Point defects in crystals that contain zinc, computed change in volume per atom and distance to the site's neighbours

For 9 point defects in crystals that contain zinc, change in volume per atom and distance to the site's neighbours were computed. The method was SevenNet-l3i5, and the program was SevenNet 0.13.0. The table shows the results.

| crystal | crystal structure | defect | change in volume (%) | mean distance to neighbours (Å) |
|---|---|---|---|---|
| ZnO | wurtzite | S-doped, cell of 36 atoms | 2.606 | 2.2531 |
| Zn2TeS | R3m | Se-doped, cell of 28 atoms | 0.859 | 2.5565 |
| ZnIn4CdO8 | F-43m | 12.5% N | 0.771 | 2.1924 |
| MgZn2O3 | P3m1 | 16.7% N | 0.691 | 2.0489 |
| Mg3Zn5O8 | P3m1 | Ga-doped, cell of 48 atoms | 0.120 | 1.9034 |
| Zn3Ni3Ge2 | Pmm2 | 25% Si | −0.287 | 2.6138 |
| Zn3CdSeS3 | R3m | Ga-doped, cell of 32 atoms | −1.273 | 2.3750 |
| BaMg2Zn2Si3 | P-4m2 | Hf-doped, cell of 32 atoms | −4.676 | 3.3125 |
| MgZn2HgS4 | P3m1 | 25% N | −10.411 | 2.2230 |

Sorting by distance to the site's neighbours gives no clear order in the change in volume per atom. The change in volume per atom is largest for S-doped ZnO (2.606 %) and smallest for MgZn2HgS4 with 25% N (−10.411 %).